Computed values of electron affinity and minimum direct gap for films that contain oxygen

For 10 films that contain oxygen, the electron affinity and minimum direct gap were calculated with PBE+D3 in CP2K, and the results are collected in the following table. Prior to these calculations, the structures had been relaxed with PBEsol.

| crystal | crystal structure | film | electron affinity (eV) | minimum direct gap (eV) |
|---|---|---|---|---|
| Ga2O3(100) | C2/m | 6.0 Å | 4.8 | 2.26 |
| Cu2O(111) | Pn-3m | 9.8 Å | 4.3 | 0.55 |
| InCu3O2(0001) | R-3m | 6.5 Å | 3.9 | 0.91 |
| LiAlO2(001) | P4_12_12 | 7.8 Å | 2.6 | 3.82 |
| Cd2SnO4(010) | Pbam | 10.0 Å | 5.2 | 0.72 |
| SnSiO4(110) | C222_1 | 15.3 Å | 5.9 | 2.81 |
| GaInO3(0001) | R-3 | 18.8 Å | 4.5 | 1.74 |
| In2O3(0001) | R-3c | 7.3 Å | 5.1 | 1.69 |
| La2O3(10-11) | P-3m1 | 8.9 Å | 0.9 | 1.28 |
| MgZn3O4(11-20) | P3m1 | 8.1 Å | 4.2 | 1.67 |

No clear relation between the electron affinity and the minimum direct gap can be discerned in this table.